**Calculated band gaps for crystals of three elements**

Calculations with SCAN in VASP give the band gaps shown here. The set holds 8 crystals of three elements. Structure relaxation was done separately, with PBE+D3(BJ). One column is different. The mean atomic mass comes from the formula, not from the calculations.

```
crystal           band gap (eV)  mean atomic mass (u)
B2PN (Pmm2)               0.644                  16.7
AlB7As8 (Imm2)            0.000                  43.9
GeSeS (P2/m)              0.000                  61.2
SnSeS (P2/m)              0.964                  76.6
SnSeS (P-3m1)             0.804                  76.6
W2SeS3 (Cm)               1.032                  90.5
ReMo3Se8 (Pmm2)           0.000                  92.2
TiPt2Se6 (P-3m1)          0.000                 101.3
```

No clear link between mean atomic mass and band gap appears here. The 4 crystals that contain sulfur have a mean band gap of 0.700 eV. The others average 0.161 eV.